The table below lists the mean nearest-neighbour distance and surface energy of 15 films with (11-20) faces, calculated with PET-OMAD-S in UPET 0.3.1.

```
crystal          crystal structure    film  mean nearest-neighbour distance (Å)  surface energy (J/m²)
SnPbSeS(11-20)                 R3m   8.5 Å                                 2.69                    0.3
TaWN2(11-20)                  P3m1   4.5 Å                                 1.98                    1.5
In3SbPN(11-20)                P3m1   6.1 Å                                 2.38                    0.4
GaInSbP(11-20)                P3m1   6.3 Å                                 2.49                    0.4
WO3(11-20)                  P6/mmm   5.0 Å                                 1.82                    1.9
Ga3SbP2(11-20)                P3m1   7.9 Å                                 2.39                    0.6
YInN2(11-20)                  R-3m   6.9 Å                                 2.21                    1.9
MgPb3(11-20)                 P-6m2   5.3 Å                                 3.10                    0.4
AlBAs2(11-20)                  R3m  16.4 Å                                 2.16                    0.5
GaInAs2(11-20)                 R3m  10.6 Å                                 2.51                    0.5
VN(11-20)                  WC type   6.9 Å                                 1.96                    3.4
TiNbC2(11-20)                 R-3m   7.7 Å                                 2.10                    3.7
In2SbAs(11-20)                P3m1   6.7 Å                                 2.67                    0.4
MgScGaO4(11-20)                R3m   8.3 Å                                 1.94                    1.2
Al2In(11-20)             CdI2 type   6.0 Å                                 2.82                    0.6
```

Among these crystals, the highest surface energy belongs to TiNbC2(11-20), at 3.7 J/m², and the lowest to SnPbSeS(11-20), at 0.3 J/m². On the whole, the surface energy runs against the mean nearest-neighbour distance, with a larger mean nearest-neighbour distance usually accompanied by a lower surface energy. One case against the tendency: Al2In(11-20), with a larger mean nearest-neighbour distance than In3SbPN(11-20) (2.82 Å against 2.38 Å), has a surface energy of 0.6 J/m², which is higher than the 0.4 J/m² of In3SbPN(11-20). TiNbC2(11-20) and MgScGaO4(11-20) also depart from the tendency. The mean nearest-neighbour distance of TiNbC2(11-20) is larger (2.10 Å versus 1.94 Å), but its surface energy of 3.7 J/m² is higher than the 1.2 J/m² of MgScGaO4(11-20). A close match in mean nearest-neighbour distance does not mean a close match in surface energy: VN(11-20) and MgScGaO4(11-20) have 1.96 Å and 1.94 Å, but 3.4 J/m² and 1.2 J/m².